## Computed band gaps across crystals of two elements

Runs with LDA in VASP give the band gaps of 6 crystals of two elements shown below. Structure relaxation precedes these calculations and uses r2SCAN. The calculations do not produce the mean atomic mass. The formula determines it.

| crystal | structure | band gap (eV) | mean atomic mass (u) |
|---|---|---|---|
| Zr6C5 | C2/m | 0.000 | 55.22 |
| TeSe3 | P4/mmm | 0.000 | 91.13 |
| GeO2 | C222_1 | 3.432 | 34.88 |
| Si3Pb2 | C2/m | 0.000 | 99.73 |
| Sb2O5 | P2_1/c | 0.492 | 46.22 |
| Nb2O5 | P2/m | 1.619 | 37.97 |

Across the table, band gaps and mean atomic masses mostly move in opposite directions.